**Calculated elastic constant C33, elastic constant C13 and density of states near the Fermi level of crystals of space group R-3m that contain silicon**

Listed below are the elastic constant C33, elastic constant C13 and density of states near the Fermi level of 6 crystals of space group R-3m that contain silicon. All values were obtained from calculations with PBEsol in VASP.

| crystal | C33 (GPa) | C13 (GPa) | DOS within 0.2 eV of the Fermi level (states/eV per atom) |
|---|---|---|---|
| ZrNbSi2 | 177 | 121.8 | 0.549 |
| ZrTaSi2 | 177 | 126.0 | 0.585 |
| NiRuSi4 | 257 | 137.5 | 0.346 |
| HfNiSi4 | 295 | 85.8 | 0.324 |
| TiNiSi4 | 299 | 73.5 | 0.343 |
| Ni2PtSi4 | 388 | 93.1 | 0.272 |

Crystals with a higher elastic constant C33 mostly have a lower density of states near the Fermi level. TiNiSi4 and HfNiSi4 run against this tendency. Although TiNiSi4 has the higher elastic constant C33 (299 GPa, compared with 295 GPa for HfNiSi4), its density of states near the Fermi level of 0.343 states/eV per atom is higher than the 0.324 states/eV per atom of HfNiSi4.